### Calculated change in volume per atom, substitution energy and distance to the site's neighbours of nitrogen-doped crystals

Listed below are 14 nitrogen-doped crystals with their change in volume per atom, substitution energy and distance to the site's neighbours, all calculated with SevenNet-0 using SevenNet.

| crystal | crystal structure | defect | change in volume (%) | substitution energy (eV) | mean distance to neighbours (Å) |
|---|---|---|---|---|---|
| SrHfO3 | I4/mcm | N-doped, cell of 30 atoms | 0.55 | 4.94 | 2.06 |
| SiC | Pmm2 | N-doped, +2.4% biaxial strain in the (010) plane, cell of 32 atoms | −0.73 | 1.20 | 1.73 |
| In2SiGeO7 | Cm | N-doped, cell of 33 atoms | 0.51 | 5.00 | 1.73 |
| Ba2ZrSnO6 | P4/mmm | N-doped, cell of 40 atoms | 0.45 | 4.98 | 2.10 |
| La2O3 | P-3m1 | N-doped, +1.5% biaxial strain in the (0001) plane, cell of 30 atoms | 0.66 | 4.89 | 2.75 |
| MgZn2CdO4 | P3m1 | N-doped, cell of 32 atoms | −0.03 | 4.17 | 1.98 |
| KO | P-62m | N-doped, cell of 36 atoms | 2.45 | 2.52 | 1.33 |
| LiInO | P4/mmm | N-doped, cell of 24 atoms | −0.32 | 4.11 | 2.16 |
| TaAlO4 | C2/m | N-doped, cell of 36 atoms | 0.58 | 4.77 | 1.97 |
| ZrHf2TiO8 | C222 | N-doped, cell of 48 atoms | 0.25 | 4.81 | 2.05 |
| ZrTi2Pb3O9 | P4mm | N-doped, cell of 30 atoms | 1.91 | 4.26 | 1.76 |
| SiO2 | C2 | N-doped, cell of 24 atoms | 1.10 | 5.33 | 1.71 |
| KNaTa2O6 | P4/mmm | N-doped, cell of 40 atoms | 0.60 | 4.67 | 1.99 |
| Ca3PbO | Pm-3m | N-doped, cell of 35 atoms | 0.88 | 3.61 | 2.43 |

Among these crystals, the substitution energy is highest for N-doped SiO2 (5.33 eV) and lowest for N-doped SiC (1.20 eV). No clear trend links the change in volume per atom to the substitution energy here. Defect energies are computed for neutral defects. The atoms involved are exchanged with the pure elements.